Each row of the table is one of 20 point defects in crystals that contain niobium. The columns give the substitution energy and density of states near the Fermi level from PBE calculations. CP2K 2026.2 was used for all of them.

| crystal | crystal structure | defect | substitution energy (eV) | DOS within 0.4 eV of the Fermi level (states/eV per atom) |
|---|---|---|---|---|
| NbWCN | P3m1 | Hf-doped, cell of 36 atoms | -2.23 | 0.31 |
| Nb4FeSi | P4/mcc | Sn-doped, cell of 24 atoms | 2.37 | 1.00 |
| HfTaNbC3 | P3m1 | Ti-doped, cell of 24 atoms | 0.46 | 0.30 |
| Ta5NbC6 | P2/m | Mo-doped, cell of 24 atoms | 1.66 | 0.33 |
| Hf2TiNbN4 | P2/m | Zr-doped, cell of 32 atoms | 0.28 | 0.38 |
| Nb2AlC | R-3m | B-doped, cell of 28 atoms | 0.21 | 0.51 |
| TaNb2P3 | P-6m2 | V-doped, cell of 24 atoms | 0.61 | 0.30 |
| TiNbInC | P-6m2 | B-doped, cell of 32 atoms | 0.67 | 0.40 |
| Nb8N5 | Cmmm | Sb-doped, cell of 26 atoms | 4.59 | 0.51 |
| SrNbRu2Si2 | P4mm | Ti-doped, cell of 24 atoms | -1.10 | 0.70 |
| NbSiC2 | P6_3mc | Ta-doped, cell of 32 atoms | -0.30 | 0.40 |
| Hf2TaNbN4 | P3m1 | W-doped, cell of 32 atoms | 2.08 | 0.25 |
| NbCr2 | cubic Laves | Ti-doped, cell of 24 atoms | -0.06 | 0.93 |
| TaNbC2 | P-6m2 | O-doped, cell of 32 atoms | -2.42 | 0.25 |
| Ta4NbC5 | C2/m | B-doped, cell of 30 atoms | 0.05 | 0.32 |
| NbSi3C4 | P3m1 | P-doped, cell of 32 atoms | 0.01 | 0.21 |
| NbC | I4/mmm | Ti-doped, +0.75% biaxial strain in the (001) plane, cell of 32 atoms | -0.73 | 0.37 |
| NbAlWC | P-6m2 | N-doped, cell of 32 atoms | -0.15 | 0.48 |
| Nb | bcc | Hf-doped, cell of 32 atoms | 0.18 | 1.37 |
| Nb2C | CdI2 type | V-doped, cell of 27 atoms | 0.32 | 0.53 |

There is no clear tendency linking the substitution energy to the density of states near the Fermi level here. Sb-doped Nb8N5 has the highest substitution energy here, 4.59 eV. O-doped TaNbC2 has the lowest, -2.42 eV.